We calculated the effective electron mass, minimum direct gap and effective hole mass of 10 single layers with r2SCAN+D3(BJ), running VASP, and the values are set out in the table below.

| crystal | electron mass (mₑ) | minimum direct gap (eV) | hole mass (mₑ) |
|---|---|---|---|
| Ga2TeS | 0.2 | 1.36 | 0.2 |
| Ga3In3Te2Se4 | 0.2 | 1.68 | 0.3 |
| WSeS | 0.3 | 1.84 | 0.4 |
| Sn4TeSe4S3 | 0.3 | 1.05 | 0.4 |
| Bi2Sb2Te5S | 0.1 | 1.16 | 0.5 |
| ZnPS3 | 0.3 | 3.03 | 0.5 |
| PtSnSe2S2 | 0.5 | 1.76 | 0.5 |
| ScHO2 | 0.8 | 4.73 | 0.8 |
| PbI2 | 0.3 | 3.31 | 1.2 |
| SbI3 | 0.4 | 2.55 | 1.4 |

Where the minimum direct gap was larger, the effective hole mass was mostly larger too. An exception was found in WSeS and Bi2Sb2Te5S. Although the minimum direct gap was larger for WSeS (1.84 eV) than for Bi2Sb2Te5S (1.16 eV), the effective hole mass of WSeS was smaller: 0.4 mₑ against 0.5 mₑ. Similarly, Ga2TeS showed a larger minimum direct gap than Sn4TeSe4S3 (1.36 eV and 1.05 eV, respectively) and nevertheless an effective hole mass that was smaller (0.2 mₑ and 0.4 mₑ). For the 6 crystals that contain sulfur, the mean effective hole mass was 0.4 mₑ. For the rest of the table it was 0.9 mₑ.